Values of ionisation energy, electron affinity and band gap calculated for films that contain germanium

The table lists the calculated ionisation energy, electron affinity and band gap of 6 films that contain germanium. All values were obtained with optB86b-vdW in VASP 6.6.1. The geometries were not relaxed in these calculations but had been optimized earlier with PBEsol.

| crystal | crystal structure | film | ionisation energy (eV) | electron affinity (eV) | band gap (eV) |
|---|---|---|---|---|---|
| GeTe(11-20) | R3m | 22.9 Å | 4.76 | 4.3 | 0.438 |
| SiGe3(010) | Imm2 | 6.5 Å, H-capped | 4.67 | 3.9 | 0.809 |
| SnGeSiC(11-20) | R3m | 3.7 Å | 5.02 | 4.2 | 0.837 |
| Ge2TeS(11-20) | R3m | 4.0 Å | 5.00 | 4.1 | 0.910 |
| Si2Ge3Sn(100) | I-4m2 | 6.1 Å, H-capped | 4.59 | 3.6 | 1.033 |
| GeSe2(110) | I-42d | 10.2 Å | 6.16 | 4.8 | 1.387 |

In general, a higher ionisation energy is accompanied by a larger electron affinity. Counter to this tendency, the electron affinity of SnGeSiC(11-20) (4.2 eV) is smaller than that of GeTe(11-20) (4.3 eV), even though the ionisation energy of SnGeSiC(11-20) is higher (5.02 eV vs 4.76 eV). When the crystals are divided according to whether they contain silicon, the mean electron affinity is 3.9 eV for the 3 that do and 4.4 eV for those that do not. The electron affinity is largest for GeSe2(110) (4.8 eV) and smallest for Si2Ge3Sn(100) (3.6 eV).